Distance to the site's neighbours and change in volume per atom of sodium-doped crystals

Calculated values of distance to the site's neighbours and change in volume per atom for 8 sodium-doped crystals are collected in the table. The calculations used CHGNet 0.3.0 in the chgnet package.

| crystal | crystal structure | defect | mean distance to neighbours (Å) | change in volume (%) |
|---|---|---|---|---|
| LiNbWO6 | R3 | Na-doped, cell of 36 atoms | 2.4309 | 2.89 |
| MgAlInO4 | R3m | Na-doped, cell of 28 atoms | 2.1652 | 2.56 |
| LiOsO3 | R-3c | Na-doped, cell of 40 atoms | 2.1651 | 1.49 |
| CaF2 | fluorite | Na-doped, cell of 24 atoms | 2.4875 | 0.37 |
| BaCl2 | fluorite | Na-doped, cell of 24 atoms | 3.2375 | 0.14 |
| CuInS2 | I-42d | Na-doped, cell of 40 atoms | 2.6856 | 0.01 |
| CaSi2 | R-3m | Na-doped, cell of 24 atoms | 3.0720 | -0.30 |
| KLaTi2O6 | P4/mmm | Na-doped, cell of 40 atoms | 2.8383 | -0.58 |

The change in volume per atom and the distance to the site's neighbours tend to move in opposite directions: a crystal whose change in volume per atom is larger usually has a smaller distance to the site's neighbours. Na-doped LiNbWO6 runs against this: its change in volume per atom is larger than that of Na-doped LiOsO3 (2.89 % against 1.49 %), yet its distance to the site's neighbours, 2.4309 Å, is larger than the 2.1651 Å of Na-doped LiOsO3.

Taking the 4 crystals that contain oxygen as one group, their mean distance to the site's neighbours is 2.3999 Å, against 2.8706 Å for the rest. The distance to the site's neighbours is largest for Na-doped BaCl2 (3.2375 Å) and smallest for Na-doped LiOsO3 (2.1651 Å).